Using GPAW with PBEsol, the gap between filled and empty levels and defect formation energy were calculated for each of 12 point defects in crystals that contain oxygen, and the table records the results.

<table>
<tr><th>crystal</th><th>crystal structure</th><th>defect</th><th>gap between filled and empty levels (eV)</th><th>defect formation energy (eV)</th></tr>
<tr><td>SiO2</td><td>rutile</td><td>O interstitial, cell of 25 atoms</td><td>5.288</td><td>5.401</td></tr>
<tr><td>Si3GeO8</td><td>Cmmm</td><td>Ge-on-Si antisite (site 1 of 2), cell of 24 atoms</td><td>3.571</td><td>3.095</td></tr>
<tr><td>LaAs3O9</td><td>C222_1</td><td>O vacancy (site 1 of 5), cell of 25 atoms</td><td>2.173</td><td>2.276</td></tr>
<tr><td>ScAlCu2O4</td><td>C2/m</td><td>Al-on-Sc antisite, cell of 32 atoms</td><td>1.968</td><td>1.258</td></tr>
<tr><td>TaNbAg2O6</td><td>R-3</td><td>Nb-on-Ta antisite, cell of 40 atoms</td><td>1.240</td><td>0.527</td></tr>
<tr><td>Ta2O5</td><td>Cmmm</td><td>O vacancy (site 1 of 3), cell of 27 atoms</td><td>0.539</td><td>1.921</td></tr>
<tr><td>TiSi2O6</td><td>C222</td><td>Ti vacancy, cell of 35 atoms</td><td>0.233</td><td>16.998</td></tr>
<tr><td>BaSi6N8O</td><td>Imm2</td><td>Si vacancy (next to 4 N), cell of 31 atoms</td><td>0.071</td><td>11.699</td></tr>
<tr><td>CsInO2</td><td>P6_3/mmc</td><td>In interstitial, cell of 33 atoms</td><td>0.000</td><td>6.173</td></tr>
<tr><td>Co3O4</td><td>Fd-3m</td><td>Co vacancy (4-fold site), cell of 27 atoms</td><td>0.000</td><td>-1.240</td></tr>
<tr><td>SrTiO3</td><td>cubic perovskite</td><td>O vacancy, cell of 39 atoms</td><td>0.000</td><td>5.344</td></tr>
<tr><td>K2TaNbO6</td><td>P4/mmm</td><td>K vacancy, cell of 29 atoms</td><td>0.000</td><td>4.468</td></tr>
</table>

Comparing the columns for defect formation energy and gap between filled and empty levels revealed no clear tendency in either direction.